Calculated effective electron mass and mean nearest-neighbour distance of crystals that contain silver

For this report I calculated the effective electron mass and mean nearest-neighbour distance of 17 crystals that contain silver, using LDA in SIESTA 5.4.2, and the results are gathered in the table below.

| crystal | structure | electron mass (mₑ) | mean nearest-neighbour distance (Å) |
|---|---|---|---|
| AlAgS2 | P3m1 | 0.36 | 2.386 |
| ScAl2Ag3O6 | C2/m | 0.52 | 1.961 |
| Ag8SO3 | F-43m | 0.46 | 2.051 |
| Zn2AlAgSe2S2 | Fmm2 | 0.15 | 2.337 |
| AgPO3 | R-3 | 0.41 | 1.827 |
| AgBiNCl | R3m | 0.35 | 2.485 |
| AgCl | rock salt | 0.25 | 2.686 |
| TaAgO3 | cubic perovskite | 0.33 | 2.120 |
| Li3Ag3BrCl5 | P3m1 | 0.34 | 2.600 |
| Cs2AgBiBr6 | Fm-3m | 0.27 | 2.950 |
| Y2CuAgO4 | P-6m2 | 0.77 | 1.995 |
| TaNbAg2O6 | R3 | 0.46 | 2.027 |
| CsKInAgCl6 | F-43m | 0.25 | 2.726 |
| LiTaNbAgO6 | R3 | 1.06 | 1.972 |
| Cr2Ag6BrClO8 | P4mm | 1.76 | 2.003 |
| Al3AgAs2Se2 | P-4m2 | 0.13 | 2.451 |
| Ag8S3O | F-43m | 0.39 | 2.183 |

There is a general tendency for the mean nearest-neighbour distance to be smaller where the effective electron mass is larger. Li3Ag3BrCl5 and Zn2AlAgSe2S2 are a case where the tendency fails, since Li3Ag3BrCl5 has the larger effective electron mass (0.34 mₑ compared with 0.15 mₑ) but a mean nearest-neighbour distance that is larger (2.600 Å compared with 2.337 Å). For the 9 crystals that contain oxygen, the average effective electron mass comes to 0.68 mₑ, against 0.26 mₑ for the remaining crystals. The effective electron mass ranges from 0.13 mₑ for Al3AgAs2Se2 up to 1.76 mₑ for Cr2Ag6BrClO8.